Here are the densities of states near the Fermi level I calculated for 7 crystals of four elements, using WC as implemented in SIESTA 5.4.2. The crystal structures themselves had been relaxed beforehand with PBE. The mean atomic mass is listed only for reference, since it follows from the formula rather than from the calculations.

```
crystal	structure	mean atomic mass (u)	DOS within 0.2 eV of the Fermi level (states/eV per atom)
MnFe2CoNi2	P2/m	57.2	0.72
Mo3GeSnC3	P3m1	64.4	0.52
CoNiSi2As2	R3m	53.9	0.45
TiTa3NbC5	Imm2	74.4	0.31
Hf3GeSnC3	P3m1	95.4	0.28
TiV2WN4	Pmm2	48.7	0.15
Si2Ge2SnC	Imm2	55.4	0.02
```

MnFe2CoNi2 comes out with the highest density of states near the Fermi level in the table (0.72 states/eV per atom), and Si2Ge2SnC with the lowest density of states near the Fermi level (0.02 states/eV per atom). Between the density of states near the Fermi level and the mean atomic mass I can see no clear relation in this table.